## Crystals of space group P-3m1, computed volume per atom and maximum zone-centre phonon frequency without LO shift

For 9 crystals of space group P-3m1, the volume per atom and maximum zone-centre phonon frequency without LO shift were calculated in SIESTA 5.4.2 with LDA. The results are tabulated here. The mean atomic mass is not a calculated result. It follows from the formula.

```
crystal  volume per atom (Å³)  mean atomic mass (u)  max. phonon at Γ, no LO shift (cm⁻¹)
Ti3CN2                    9.3                    31                                 678.7
ZrTi2N3                  10.0                    38                                 609.1
SiGe                     21.2                    50                                 491.4
WTeS                     20.4                   114                                 404.7
Al3Pt2                   15.7                    94                                 364.4
In2SeS2                  25.7                    75                                 275.7
ZrHfSe4                  23.8                    98                                 262.2
Mg3Bi2                   27.3                    98                                 235.3
PtSb2                    23.0                   146                                 156.2
```

PtSb2 sits at the bottom in maximum zone-centre phonon frequency without LO shift with 156.2 cm⁻¹. Ti3CN2 sits at the top with 678.7 cm⁻¹. In most cases, the volume per atom is smaller where the maximum zone-centre phonon frequency without LO shift is higher. SiGe has a higher maximum zone-centre phonon frequency without LO shift than Al3Pt2 (491.4 cm⁻¹ against 364.4 cm⁻¹). Its volume per atom is nevertheless larger: 21.2 Å³ against 15.7 Å³.